We calculate the surface energy and mean nearest-neighbour distance of 10 films with (11-20) faces with PET-OMat-S, using UPET, and collect the results in the table below.

| crystal | crystal structure | film | surface energy (J/m²) | mean nearest-neighbour distance (Å) |
|---|---|---|---|---|
| VN(11-20) | WC type | 9.5 Å | 3.1 | 2.0051 |
| CoNi(11-20) | WC type | 3.7 Å | 2.5 | 2.3392 |
| TaNbC2(11-20) | P-6m2 | 7.4 Å | 1.9 | 2.0785 |
| HfTiCo2Sb2(11-20) | R3m | 6.3 Å | 1.7 | 2.4882 |
| SiGeC(11-20) | P3m1 | 4.9 Å | 1.1 | 1.9662 |
| Al2Ga2AsP3(11-20) | R3m | 7.9 Å | 0.8 | 2.3676 |
| AuPdSn2(11-20) | P-3m1 | 8.3 Å | 0.6 | 2.7376 |
| NiTe(11-20) | NiAs type | 6.0 Å | 0.5 | 2.5284 |
| InAlSb2(11-20) | P3m1 | 4.5 Å | 0.3 | 2.6957 |
| MgZnCdTe3(11-20) | P3m1 | 4.5 Å | 0.2 | 2.6907 |

The largest mean nearest-neighbour distance belongs to AuPdSn2(11-20), with 2.7376 Å. At the other end, the mean nearest-neighbour distance of SiGeC(11-20) is smallest, with 1.9662 Å. A higher surface energy largely goes together with a smaller mean nearest-neighbour distance, though not for every pair of crystals. Compared with SiGeC(11-20), CoNi(11-20) has a higher surface energy (2.5 J/m² against 1.1 J/m²) but a larger mean nearest-neighbour distance (2.3392 Å against 1.9662 Å), contrary to the trend.